The table lists the Poisson's ratio, elastic constant C12, elastic constant C44 and minimum direct gap of 7 crystals of three elements. All values were calculated with PBE in VASP.

| crystal | Poisson's ratio | C12 (GPa) | C44 (GPa) | minimum direct gap (eV) |
|---|---|---|---|---|
| Cs2SnBr6 (Fm-3m) | 0.278 | 5.74 | 4.92 | 1.5 |
| MgCd2S3 (P6_3mc) | 0.352 | 44.97 | 15.65 | 1.6 |
| TiCoSb (half-Heusler) | 0.275 | 82.97 | 67.50 | 1.7 |
| Ga3AlN4 (P3m1) | 0.246 | 115.53 | 93.06 | 2.1 |
| LiSbF4 (R-3m) | 0.372 | 57.02 | 27.25 | 3.5 |
| Ca3PbF8 (Pm-3m) | 0.313 | 44.24 | 24.91 | 5.7 |
| K2SiF6 (Fm-3m) | 0.298 | 14.11 | 9.62 | 7.2 |

Of all entries, the minimum direct gap of K2SiF6 is largest (7.2 eV). That of Cs2SnBr6 is smallest (1.5 eV). A clear link between Poisson's ratio and minimum direct gap is not seen here. A mean minimum direct gap of 5.5 eV is obtained for the 3 crystals that contain fluorine. The remaining crystals give 1.7 eV.